## Point defects in crystals that contain lanthanum, calculated change in volume per atom and distance to the site's neighbours

Quantum ESPRESSO 7.5 calculations with PBE gave the change in volume per atom and distance to the site's neighbours of the 10 point defects in crystals that contain lanthanum set out in the table.

```
crystal    crystal structure                      defect  change in volume (%)  mean distance to neighbours (Å)
La2TiPbO6                R-3  Sb-doped, cell of 40 atoms                 1.399                            2.027
La5YO9                  P3m1  Zr-doped, cell of 45 atoms                −1.646                            2.092
Ba2LaNbO6               C2/m                     8.33% F                 1.286                            2.350
LaPt2Si2              P4/nmm                      25% Pd                 0.069                            2.511
LaRu3Si2              P6/mmm                      25% Ga                 1.270                            2.536
LaAuGe                P6_3mc                    12.5% Al                 0.167                            2.585
LaSeBr                  Pnma                     12.5% S                −1.608                            3.371
LaIn3             Cu3Au type  Ba-doped, cell of 32 atoms                 1.706                            3.459
LaTeF                 P4/nmm  Sb-doped, cell of 24 atoms                −0.226                            3.506
La6SnPb               P4/mmm                    16.7% Ca                −0.009                            3.586
```

Sorting by distance to the site's neighbours does not bring the change in volume per atom into any recognisable order here. The largest change in volume per atom in the table belongs to Ba-doped LaIn3 (1.706 %), and the smallest to Zr-doped La5YO9 (−1.646 %).